**Table of degree of spin polarisation near the Fermi level and maximum atomic spin moment for crystals that contain germanium**

This table contains 13 crystals that contain germanium together with their degree of spin polarisation near the Fermi level and maximum atomic spin moment, each calculated with r2SCAN as implemented in GPAW 26.7.0.

| crystal | degree of spin polarisation (%) | max. spin moment of an atom (μB) |
|---|---|---|
| Nb3Co3Si2Ge (P-6) | 16 | 0.71 |
| ZnCo2Ge (Heusler) | 30 | 0.55 |
| CdCo2Ge (Heusler) | 33 | 0.95 |
| In2CuGeO6 (P-6m2) | 49 | 0.75 |
| Fe4Co2SiGe (P-4m2) | 25 | 2.83 |
| CrCo2Ge (Heusler) | 96 | 2.17 |
| MnPtGe (P4_2/mmc) | 4 | 4.05 |
| CoCu2GeTe4 (I-42m) | 15 | 2.15 |
| Co2ReGe (Heusler) | 76 | 1.64 |
| MnCo2Ge (Heusler) | 83 | 3.15 |
| FeCo3Ge (Cmcm) | 32 | 3.00 |
| CdCuSiGeO6 (R3) | 100 | 0.65 |
| Mn2AlCo4Ge (P4/mmm) | 67 | 3.00 |

In this set of crystals, the degree of spin polarisation near the Fermi level does not follow the maximum atomic spin moment in any clear way. Among the listed crystals, the degree of spin polarisation near the Fermi level is highest for CdCuSiGeO6 (100 %) and lowest for MnPtGe (4 %).

Whether each of these crystals can be made is not determined by these calculations, and some are known only on paper.